In this example, VASP and PBE+U were used to calculate the formation energy and volume per atom for 18 crystals of space group C2/m that contain silicon, and the results are collected in the table below.

| crystal | formation energy (eV/atom) | volume per atom (Å³) |
|---|---|---|
| Ni2Si2O7 | -2.09 | 10.74 |
| Cr2Si2O7 | -2.78 | 10.93 |
| Ga2Fe2SiO8 | -2.21 | 11.16 |
| MgFe3Si2O8 | -2.47 | 11.25 |
| Mn3SiO5 | -2.43 | 11.96 |
| Lu2NiSi4O12 | -3.31 | 12.25 |
| La2Cr2SiO9 | -3.02 | 12.34 |
| Lu2CoSi4O12 | -3.32 | 12.35 |
| Gd2Si2O7 | -3.63 | 13.83 |
| Gd2Ni5Si4 | -0.73 | 15.13 |
| Gd2CoSi2 | -0.71 | 19.48 |
| GdAgSi2 | -0.33 | 19.82 |
| Gd2Er4Zn2Si7 | -0.62 | 20.06 |
| Gd3FeSi3 | -0.69 | 20.40 |
| Eu2AlSi6 | -0.27 | 20.50 |
| LiEu2Si3 | -0.47 | 22.59 |
| Eu3CoSi2Ge | -0.46 | 23.67 |
| Sr9Gd2Mg2Si10 | -0.41 | 26.85 |

As a general pattern, the volume per atom tends to be larger where the formation energy is higher. Some crystals may not follow it. Looking closely, Ni2Si2O7 and Gd2Si2O7 do not fit the pattern. The formation energy is -2.09 eV/atom for Ni2Si2O7 and -3.63 eV/atom for Gd2Si2O7, while the volume per atom is 10.74 Å³ for Ni2Si2O7 and 13.83 Å³ for Gd2Si2O7, so the volume per atom of Ni2Si2O7 is smaller. If we average separately, the 9 crystals that contain oxygen reach a mean formation energy of -2.81 eV/atom, and the rest reach -0.52 eV/atom.